Table of distance to the site's neighbours and change in volume per atom for point defects in crystals that contain gallium

Below are 8 point defects in crystals that contain gallium. The distance to the site's neighbours and change in volume per atom in the table come from PBEsol calculations run in VASP 6.6.1.

| crystal | crystal structure | defect | mean distance to neighbours (Å) | change in volume (%) |
|---|---|---|---|---|
| GaInO3 | R-3 | 25% Pb | 2.2879 | 6.2 |
| InGaZnO4 | R3m | Re-doped, cell of 28 atoms | 2.0547 | -0.1 |
| Ta4GaSe8 | F-43m | 25% Nb | 2.7551 | 0.2 |
| Al2GaInP4 | R3m | Si-doped, cell of 32 atoms | 2.4146 | 0.7 |
| Al7GaN8 | Pm | 12.5% C | 1.9911 | 2.2 |
| GaIn5N6 | P3m1 | Mg-doped, cell of 36 atoms | 2.0819 | -1.0 |
| LuGa3 | Cu3Au type | 25% Ta | 2.8615 | -3.7 |
| AlGa2SbP2 | P3m1 | N-doped, cell of 24 atoms | 2.0666 | -4.3 |

GaInO3 with 25% Pb has the largest change in volume per atom in the table at 6.2 %, and N-doped AlGa2SbP2 the smallest change in volume per atom at -4.3 %. I could not find a consistent link between the distance to the site's neighbours and the change in volume per atom in these data.